### Crystals of space group P4/mmm that contain oxygen: elastic constant C33, elastic constant C11, shear modulus and formation energy

I calculated the elastic constant C33, elastic constant C11, shear modulus and formation energy of 10 crystals of space group P4/mmm that contain oxygen with SevenNet-0 in SevenNet, and the results are in the table below.

\begin{tabular}{lrrrr}
\hline
crystal & C33 (GPa) & C11 (GPa) & shear modulus (GPa) & formation energy (eV/atom) \\
\hline
BaZrAl2O6 & 318.4 & 303.74 & 95 & -2.868 \\
Ba3Zr2HfO9 & 290.9 & 292.03 & 91 & -3.320 \\
KLaHf2O6 & 340.8 & 306.78 & 88 & -3.332 \\
LaGa2BiO6 & 275.9 & 271.40 & 81 & -1.991 \\
KLaZr2O6 & 316.1 & 283.01 & 78 & -3.168 \\
Ba2ZrRuO6 & 256.8 & 254.97 & 73 & -2.512 \\
Ba2NbSnO6 & 228.5 & 223.39 & 72 & -2.520 \\
Ca2NbSnO6 & 297.1 & 225.99 & 59 & -2.393 \\
Zr2Hf2O & 261.4 & 214.04 & 56 & -1.040 \\
La2ScTiO6 & 247.4 & 226.07 & 53 & -3.299 \\
\hline
\end{tabular}

Zr2Hf2O has the highest formation energy in the table, -1.040 eV/atom, and KLaHf2O6 the lowest, -3.332 eV/atom. Crystals with a higher formation energy mostly have a lower elastic constant C11. This does not hold for LaGa2BiO6 and Ba2NbSnO6. Although LaGa2BiO6 has a higher formation energy, -1.991 eV/atom against -2.520 eV/atom, its elastic constant C11 of 271.40 GPa is higher than the 223.39 GPa of Ba2NbSnO6. The same happens with BaZrAl2O6 and La2ScTiO6. Although BaZrAl2O6 has a higher formation energy than La2ScTiO6 (-2.868 eV/atom versus -3.299 eV/atom), it has an elastic constant C11 of 303.74 GPa, which is higher than the 226.07 GPa found for La2ScTiO6. Compare Ba3Zr2HfO9 and La2ScTiO6. Their formation energies are -3.320 eV/atom and -3.299 eV/atom, nearly equal, but their elastic constants C11 are 292.03 GPa and 226.07 GPa.